The table below lists the density and volume per atom of 15 crystals that contain arsenic, calculated with PET-MAD-S 1.6 in UPET 0.3.1. The mean atomic mass is determined by the formula and does not depend on the calculations.

| crystal | density (g/cm³) | mean atomic mass (u) | volume per atom (Å³) |
|---|---|---|---|
| Al6GaAs6P (Imm2) | 3.74 | 50.87 | 22.6 |
| Al5InSbAs3P2 (Cm) | 3.81 | 54.85 | 23.9 |
| Al2In2AsP3 (Pmm2) | 3.97 | 56.43 | 23.6 |
| Al3SbAs2 (Cmc2_1) | 3.90 | 58.76 | 25.0 |
| Al2SbAs2P (Cm) | 4.05 | 59.42 | 24.3 |
| ZnCuAs (half-Heusler) | 6.84 | 67.95 | 16.5 |
| Ga3In2As3N2 (C2) | 5.94 | 69.16 | 19.3 |
| In2BAs3 (I-4m2) | 5.64 | 77.54 | 22.8 |
| AlGaIn2As4 (Pmm2) | 5.09 | 78.25 | 25.5 |
| GaIn2As2P (Imm2) | 5.20 | 80.03 | 25.6 |
| Ga5Sb2As3 (Cm) | 5.40 | 81.69 | 25.1 |
| Ba2Cu2AsP (P-6m2) | 5.80 | 84.61 | 24.2 |
| CdAs2 (I4_122) | 5.68 | 87.42 | 25.6 |
| In5SbAs3P (P1) | 5.45 | 95.16 | 29.0 |
| Ga2BiAs (P-4m2) | 6.45 | 105.84 | 27.3 |

The density ranges from 3.74 g/cm³ for Al6GaAs6P to 6.84 g/cm³ for ZnCuAs. The density and the mean atomic mass broadly move together. A crystal with a higher density will usually have a higher mean atomic mass, though not always. ZnCuAs and In5SbAs3P go against this tendency. The density is higher for ZnCuAs (6.84 g/cm³) than for In5SbAs3P (5.45 g/cm³), whereas the mean atomic mass of ZnCuAs, 67.95 u, is lower than that of In5SbAs3P, 95.16 u. Why is In5SbAs3P less dense than ZnCuAs despite its heavier atoms? Its atoms occupy more room, 29.0 Å³ per atom compared with 16.5 Å³, and density is the mean atomic mass divided by the volume per atom. Ga3In2As3N2 and Ga5Sb2As3 also go against the trend. The density of Ga3In2As3N2 is higher than that of Ga5Sb2As3 (5.94 g/cm³ and 5.40 g/cm³ respectively), but the mean atomic mass of Ga3In2As3N2, at 69.16 u, is lower than the 81.69 u found for Ga5Sb2As3. Ga5Sb2As3 is less dense than Ga3In2As3N2 even though its atoms are heavier. The reason is its larger volume per atom, 25.1 Å³ against 19.3 Å³, since density is simply mean atomic mass divided by volume per atom. Of the crystals in the table, 6 contain aluminium. Their mean density is 4.09 g/cm³, whereas that of the rest is 5.82 g/cm³.